Surface energy and mean nearest-neighbour distance of films that contain platinum

Below are surface energy and mean nearest-neighbour distance of 17 films that contain platinum. All values were calculated with MACE-MPA-0 using MACE.

| crystal | crystal structure | film | surface energy (J/m²) | mean nearest-neighbour distance (Å) |
|---|---|---|---|---|
| SrIn2Pt(001) | Cmcm | 11.8 Å | 0.738 | 2.87 |
| AuPt3(001) | C2/c | 9.1 Å | 1.322 | 2.78 |
| PtTe2(10-10) | CdI2 type | 14.0 Å | 0.511 | 2.68 |
| NiPdPt2(110) | Pmmm | 8.9 Å | 1.563 | 2.66 |
| Ti2ZnPt(110) | P4mm | 9.1 Å | 1.382 | 2.63 |
| LiPt(11-20) | WC type | 5.5 Å | 1.488 | 2.63 |
| MnAlPt(11-20) | P6_3/mmc | 4.3 Å | 1.459 | 2.62 |
| ZrPtSi2(010) | Pmn2_1 | 11.5 Å | 1.718 | 2.55 |
| Pt3Te2Se4(100) | C2/m | 13.4 Å | 0.623 | 2.54 |
| NiPt(11-20) | WC type | 9.5 Å | 1.923 | 2.53 |
| Al2NiPt(110) | Pmmm | 8.5 Å | 1.216 | 2.51 |
| CoPt(11-20) | WC type | 6.7 Å | 2.006 | 2.49 |
| Al5NiCuPt2(11-20) | P3m1 | 8.1 Å | 1.082 | 2.46 |
| VNiPt(110) | Pmmm | 4.3 Å | 1.728 | 2.43 |
| PdPtSi2(010) | Pmn2_1 | 5.5 Å | 1.461 | 2.42 |
| NiPtGe(100) | Pmmn | 5.6 Å | 1.113 | 2.36 |
| Pt4B(0001) | R-3m | 10.5 Å | 1.229 | 2.27 |

Of all entries, CoPt(11-20) reaches the highest surface energy (2.006 J/m²), while PtTe2(10-10) has the lowest (0.511 J/m²). No clear relation between surface energy and mean nearest-neighbour distance appears in this table.